Listed below are the ionisation energy, minimum direct gap, surface energy and electron affinity of 14 films with (010) faces, as calculated with PBEsol in Quantum ESPRESSO.

<table>
<tr><th>crystal</th><th>crystal structure</th><th>film</th><th>ionisation energy (eV)</th><th>minimum direct gap (eV)</th><th>surface energy (J/m²)</th><th>electron affinity (eV)</th></tr>
<tr><td>Mg4TeSe3(010)</td><td>Cm</td><td>10.8 Å</td><td>6.0</td><td>2.53</td><td>0.4</td><td>3.5</td></tr>
<tr><td>GaAlN2(010)</td><td>Cm</td><td>4.7 Å</td><td>5.5</td><td>1.67</td><td>2.2</td><td>3.9</td></tr>
<tr><td>NbNO(010)</td><td>P2_1/c</td><td>7.5 Å</td><td>3.2</td><td>0.85</td><td>2.9</td><td>2.3</td></tr>
<tr><td>Ge3SnTe4(010)</td><td>Cm</td><td>4.2 Å</td><td>4.4</td><td>0.45</td><td>0.3</td><td>4.0</td></tr>
<tr><td>KAgO2(010)</td><td>P2_1/c</td><td>7.4 Å</td><td>4.1</td><td>0.31</td><td>0.7</td><td>3.8</td></tr>
<tr><td>V2O5(010)</td><td>Pmmn</td><td>17.5 Å</td><td>6.7</td><td>1.53</td><td>0.7</td><td>5.6</td></tr>
<tr><td>ZrTiO4(010)</td><td>P2_1/m</td><td>7.2 Å</td><td>7.1</td><td>3.39</td><td>0.8</td><td>3.8</td></tr>
<tr><td>Ge2SnTe2Se(010)</td><td>Cm</td><td>4.2 Å</td><td>4.6</td><td>0.77</td><td>0.3</td><td>4.0</td></tr>
<tr><td>NbVO5(010)</td><td>Cm</td><td>5.6 Å</td><td>6.6</td><td>1.89</td><td>0.5</td><td>4.8</td></tr>
<tr><td>Mg2ZnO3(010)</td><td>Immm</td><td>4.2 Å</td><td>5.1</td><td>2.38</td><td>0.9</td><td>2.7</td></tr>
<tr><td>Rb2CaHfSe4(010)</td><td>C2/m</td><td>4.0 Å</td><td>5.1</td><td>2.49</td><td>0.3</td><td>2.6</td></tr>
<tr><td>AlH3(010)</td><td>Pnnm</td><td>3.7 Å</td><td>6.1</td><td>3.17</td><td>0.5</td><td>3.0</td></tr>
<tr><td>RbK5Cl6(010)</td><td>C2/m</td><td>6.7 Å</td><td>5.7</td><td>4.13</td><td>0.3</td><td>1.5</td></tr>
<tr><td>RbKCu2O4(010)</td><td>Amm2</td><td>11.7 Å</td><td>3.7</td><td>0.73</td><td>0.2</td><td>3.4</td></tr>
</table>

The minimum direct gap is largest for RbK5Cl6(010) (4.13 eV) and smallest for KAgO2(010) (0.31 eV). Crystals with a higher ionisation energy mostly have a larger minimum direct gap as well. This does not hold for V2O5(010) and Rb2CaHfSe4(010). The ionisation energy of V2O5(010) is higher (6.7 eV against 5.1 eV), but its minimum direct gap of 1.53 eV is smaller than the 2.49 eV of Rb2CaHfSe4(010).